Below are the band gap, maximum atomic spin moment, electron affinity and ionisation energy of 8 single layers. Each value was computed with HSE03 in VASP. Before these calculations, the structures had been relaxed with a different method, PBEsol.

\begin{tabular}{lrrrr}
\hline
crystal & band gap (eV) & max. spin moment of an atom (μB) & electron affinity (eV) & ionisation energy (eV) \\
\hline
CoCl2 & 3.56 & 2.6 & 4.1 & 7.6 \\
MgNiBr3Cl & 3.20 & 1.6 & 4.1 & 7.3 \\
MnCl2 & 4.24 & 4.6 & 3.3 & 7.5 \\
NiSnBr4 & 1.83 & 1.6 & 4.2 & 6.1 \\
CrSnTe3 & 0.71 & 3.4 & 4.3 & 5.0 \\
CrPS4 & 1.93 & 3.0 & 4.5 & 6.4 \\
CrSiTe3 & 0.98 & 3.3 & 4.2 & 5.2 \\
CoNiBr4 & 2.72 & 2.6 & 4.3 & 7.0 \\
\hline
\end{tabular}

The electron affinity ranges from 3.3 eV for MnCl2 to 4.5 eV for CrPS4. Crystals with a larger band gap tend to have a smaller electron affinity. Compare CrPS4 (band gap 1.93 eV, electron affinity 4.5 eV) with CrSiTe3 (band gap 0.98 eV, electron affinity 4.2 eV). The band gap is larger for CrPS4, but the electron affinity is larger, contrary to the tendency.